None of the numbers below were measured. The defect formation energy and density of states near the Fermi level of these 12 point defects in crystals that contain cobalt were calculated with PBEsol in VASP 6.6.1.

```
crystal      crystal structure                                             defect  defect formation energy (eV)  DOS within 0.4 eV of the Fermi level (states/eV per atom)
Co3NiSi8                  Cmmm        Si vacancy (next to 4 Co), cell of 23 atoms                         2.729                                                       0.35
CoPt3Si2Ge2                 Pm  Co-on-Si antisite (6-fold site), cell of 32 atoms                         2.614                                                       0.40
LaAl4Co                   Pmma        Al vacancy (next to 2 Co), cell of 23 atoms                         2.285                                                       0.40
CdCoAs                  P4/nmm                  As interstitial, cell of 25 atoms                         2.183                                                       0.59
Ti2Al3Co                  Pmm2         Al vacancy (site 2 of 6), cell of 47 atoms                         2.182                                                       0.81
Mn2GaCo4Si                R-3m                       Mn vacancy, cell of 31 atoms                         2.063                                                       0.62
CoTe2                     Pnnm                       Te vacancy, cell of 23 atoms                         1.591                                                       0.65
CoSn2                   I4/mcm                       Sn vacancy, cell of 23 atoms                         1.562                                                       0.67
CoNiPt2                   Cmmm                       Ni vacancy, cell of 31 atoms                         1.423                                                       1.32
MnFeCo3Ni3                R-3m                Fe-on-Co antisite, cell of 32 atoms                         0.162                                                       1.17
CoNi3                   I4/mmm  Co-on-Ni antisite (site 1 of 2), cell of 32 atoms                         0.015                                                       1.30
Ga5Fe3Co8                 R-3m  Ga-on-Fe antisite (site 1 of 2), cell of 48 atoms                        -0.222                                                       0.54
```

Of all the crystals here, the Ni vacancy in CoNiPt2 has the highest density of states near the Fermi level (1.32 states/eV per atom) and the Si vacancy in Co3NiSi8 the lowest (0.35 states/eV per atom). The density of states near the Fermi level generally moves against the defect formation energy. Crystals with a higher defect formation energy mostly show a lower density of states near the Fermi level, even if not all of them do. Not every crystal fits. The Al vacancy in Ti2Al3Co has a defect formation energy of 2.182 eV and the Ga-on-Fe antisite in Ga5Fe3Co8 one of -0.222 eV, so the defect formation energy of the Al vacancy in Ti2Al3Co is higher. Yet the density of states near the Fermi level of the Al vacancy in Ti2Al3Co is higher: 0.81 states/eV per atom against 0.54 states/eV per atom. On average, the density of states near the Fermi level is 1.03 states/eV per atom for the 4 crystals that contain nickel and 0.58 states/eV per atom for the others. For these defects, which are neutral, the energies are given for atoms exchanged with the pure elements.